For 7 crystals of two elements, the table gives the Fermi velocity and density of states near the Fermi level as calculated with revPBE in Elk 10.4.9. The structures were relaxed beforehand with PBEsol, a different method. Unlike the other columns, the mean atomic mass is taken from the formula.

```
crystal	mean Fermi velocity (×10⁵ m/s)	mean atomic mass (u)	DOS within 0.2 eV of the Fermi level (states/eV per atom)
HfN (rock salt)	10.928	96.25	0.302
ZrN (rock salt)	10.191	52.62	0.332
Al2Cu (I4/mmm)	11.419	39.17	0.342
TiN (rock salt)	7.281	30.94	0.406
TaGe (NiAs type)	5.335	126.79	0.481
ZrB (rock salt)	6.471	51.02	0.578
Ta3Hg (Cu3Au type)	3.916	185.86	1.173
```

Of all entries, Ta3Hg has the highest density of states near the Fermi level (1.173 states/eV per atom) and HfN the lowest density of states near the Fermi level (0.302 states/eV per atom). In most cases, a crystal with a higher Fermi velocity has a lower density of states near the Fermi level. Not all crystals follow this. Al2Cu has a higher Fermi velocity than HfN (11.419 ×10⁵ m/s against 10.928 ×10⁵ m/s) but a higher density of states near the Fermi level (0.342 states/eV per atom against 0.302 states/eV per atom). The 3 crystals that contain nitrogen have a mean density of states near the Fermi level of 0.347 states/eV per atom, the others one of 0.643 states/eV per atom. Down the group, the density of states near the Fermi level falls step by step: TiN 0.406 states/eV per atom, ZrN 0.332 states/eV per atom, HfN 0.302 states/eV per atom.